Density and volume per atom for a set of crystals of space group C2/c

For 12 crystals of space group C2/c, the table gives the density and volume per atom as obtained from CHGNet 0.3.0 calculations carried out with the chgnet package. No calculation enters the mean atomic mass. It follows from the formula of each crystal.

```
crystal,mean atomic mass (u),density (g/cm³),volume per atom (Å³)
NaVO3,24.39,2.677,15.13
Li2MnF5,20.48,3.042,11.18
SrAl4O7,25.63,3.153,13.50
V2O5,25.98,4.019,10.74
Nb2O5,37.97,4.907,12.85
La2SO6,45.10,5.377,13.93
Ni4B3,38.17,7.436,8.52
Mn5B2,42.33,7.540,9.32
InCuW2O8,56.17,7.564,12.33
GaCuW2O8,52.41,7.701,11.30
Ag2PbO2,90.99,8.160,18.52
LuTaO4,69.99,9.694,11.99
```

If the crystals are sorted by mean atomic mass, their volume per atom shows no clear pattern. In mean atomic mass, Nb2O5 and Ni4B3 hardly differ (37.97 u against 38.17 u). In volume per atom, however, they are well apart, at 12.85 Å³ and 8.52 Å³. The largest volume per atom in the table belongs to Ag2PbO2 (18.52 Å³), the smallest to Ni4B3 (8.52 Å³).